Change in volume per atom and maximum gap near the Fermi level for a set of arsenic-doped crystals that contain selenium

In the table below, 9 arsenic-doped crystals that contain selenium are listed together with their change in volume per atom and maximum gap near the Fermi level, which were calculated with PBE using VASP.

```json
[
  {"crystal": "Be4Se3S", "crystal structure": "P-43m", "defect": "As-doped, cell of 32 atoms", "change in volume (%)": 1.05, "max. gap near the Fermi level (eV)": 2.24},
  {"crystal": "Mg2SeS", "crystal structure": "P3m1", "defect": "As-doped, cell of 32 atoms", "change in volume (%)": 1.41, "max. gap near the Fermi level (eV)": 1.88},
  {"crystal": "Cd3SeS2", "crystal structure": "P3m1", "defect": "As-doped, cell of 36 atoms", "change in volume (%)": -0.18, "max. gap near the Fermi level (eV)": 0.38},
  {"crystal": "Pb2TeSe", "crystal structure": "R-3m", "defect": "As-doped, cell of 28 atoms", "change in volume (%)": -1.09, "max. gap near the Fermi level (eV)": 0.52},
  {"crystal": "PbSe", "crystal structure": "rock salt", "defect": "As-doped, cell of 32 atoms", "change in volume (%)": -0.74, "max. gap near the Fermi level (eV)": 0.25},
  {"crystal": "Cd4SeS3", "crystal structure": "Amm2", "defect": "As-doped, cell of 32 atoms", "change in volume (%)": -0.04, "max. gap near the Fermi level (eV)": 0.35},
  {"crystal": "BaSeS", "crystal structure": "Cc", "defect": "As-doped, cell of 24 atoms", "change in volume (%)": 1.85, "max. gap near the Fermi level (eV)": 0.29},
  {"crystal": "MgZn4Se4S", "crystal structure": "R3m", "defect": "As-doped, cell of 30 atoms", "change in volume (%)": 0.13, "max. gap near the Fermi level (eV)": 0.88},
  {"crystal": "Zn5Te3Se2", "crystal structure": "I-4m2", "defect": "As-doped, cell of 30 atoms", "change in volume (%)": -1.60, "max. gap near the Fermi level (eV)": 0.87}
]
```

The values of the change in volume per atom and of the maximum gap near the Fermi level show no evident relation to each other in this table. As-doped BaSeS is found to have the largest change in volume per atom in the table (1.85 %), while As-doped Zn5Te3Se2 has the smallest (-1.60 %).